# Calculated effective electron mass, density and minimum direct gap of crystals that contain calcium

This table contains the effective electron mass, density and minimum direct gap of 12 crystals that contain calcium. All values were obtained from calculations with PBE in VASP.

| crystal | structure | electron mass (mₑ) | density (g/cm³) | minimum direct gap (eV) |
|---|---|---|---|---|
| K2CaZrO4 | F-43m | 0.53 | 2.1 | 1.6 |
| CaMgAsI | Pmm2 | 0.21 | 3.0 | 1.3 |
| SrCaC2O6 | Pmc2_1 | 1.11 | 3.2 | 4.8 |
| CaCdSn6S8 | P-42m | 0.54 | 3.5 | 0.5 |
| CaZrO3 | P4mm | 0.69 | 4.1 | 3.9 |
| CaCdF4 | Pmmn | 0.57 | 4.5 | 4.2 |
| BaCa2Sn3O9 | P4/mmm | 0.18 | 5.7 | 1.8 |
| BaCaZrHfO6 | Pmmm | 0.51 | 6.2 | 3.4 |
| CaTiSnPbO6 | F-43m | 0.85 | 6.6 | 3.0 |
| SrCaHf2O6 | Fm-3m | 0.51 | 6.9 | 3.7 |
| CaSn2PbO6 | I-42m | 0.39 | 7.1 | 1.8 |
| CaSnBi2O6 | R-3 | 0.57 | 7.2 | 2.7 |

The minimum direct gap does not appear to follow the density in any consistent way across this set of crystals. The 9 crystals that contain oxygen have a mean density of 5.5 g/cm³, against 3.7 g/cm³ for the remaining crystals. Of the crystals in the table, CaSnBi2O6 has the highest density (7.2 g/cm³) and K2CaZrO4 the lowest (2.1 g/cm³).